# Calculated densities of crystals that contain germanium

Using PBEsol in the unnamed code, we calculated the densities of 11 crystals that contain germanium, and the results are collected in the table below. The mean atomic mass needs no calculation of this kind, as it follows from the formula alone.

```
crystal                    mean atomic mass (u)  density (g/cm³)
SiGe (Pmma)                                50.4              3.9
SiGe (P-6m2)                               50.4              3.9
GeS (Pnma)                                 52.3              4.4
GeSn2 (P6_3/mmc)                          103.3              7.3
ZrGe (Pnma)                                81.9              7.4
CrGe (P2_13)                               62.3              8.0
Co5Ge7 (I4mm)                              66.9              8.2
HfGe2 (fluorite)                          107.9              8.4
CoGe (P2_13)                               65.8              9.2
PbGeO3 (cubic perovskite)                  65.6              9.6
HfGe (CsCl type)                          125.6             11.6
```

Where the mean atomic mass is higher, the density is usually higher as well. The trend is not without exceptions. The mean atomic mass of GeSn2 is higher than that of PbGeO3, 103.3 u compared with 65.6 u, but the density of GeSn2 is lower: 7.3 g/cm³ against 9.6 g/cm³.

Although its atoms are heavier, GeSn2 is less dense than PbGeO3. This comes down entirely to space: each atom in GeSn2 occupies 23.5 Å³, compared with 11.3 Å³ in PbGeO3. A further exception comes from ZrGe and CoGe. The mean atomic mass of ZrGe is higher, 81.9 u compared with 65.8 u, but its density of 7.4 g/cm³ is lower than the 9.2 g/cm³ found for CoGe. One might expect the crystal with heavier atoms to be denser, but ZrGe is less dense than CoGe. Its atoms occupy 18.3 Å³ each, against 11.9 Å³, and since density is mass per volume, that difference decides the matter.